# Electron affinity, ionisation energy and band gap for a set of single layers

For 9 single layers, the electron affinity, ionisation energy and band gap given below were obtained from rSCAN calculations carried out in VASP 6.6.1. Prior to these calculations, all structures were relaxed with PBEsol.

| crystal | electron affinity (eV) | ionisation energy (eV) | band gap (eV) |
|---|---|---|---|
| ZnSnBr6 | 5.004 | 7.48 | 2.5 |
| BiCl3 | 4.207 | 8.05 | 3.8 |
| As2Se3 | 3.810 | 5.45 | 1.6 |
| ZnSnI2Br4 | 5.077 | 6.94 | 1.9 |
| As2O3 | 1.821 | 6.40 | 4.6 |
| PtSnSe4 | 4.737 | 5.79 | 1.1 |
| GaIn2Se3 | 4.055 | 6.17 | 2.1 |
| YCl3 | 3.128 | 8.81 | 5.7 |
| ZnSnI6 | 5.268 | 6.44 | 1.2 |

Among these crystals, YCl3 has the largest band gap (5.7 eV) and PtSnSe4 the smallest band gap (1.1 eV). A larger band gap is, for most entries, accompanied by a higher ionisation energy.

Compared with ZnSnBr6, As2O3 combines a larger band gap (4.6 eV versus 2.5 eV) with a lower ionisation energy (6.40 eV versus 7.48 eV), contrary to the tendency stated above. The mean band gap is 1.7 eV for the 4 crystals that contain tin and 3.6 eV for all other crystals in the table.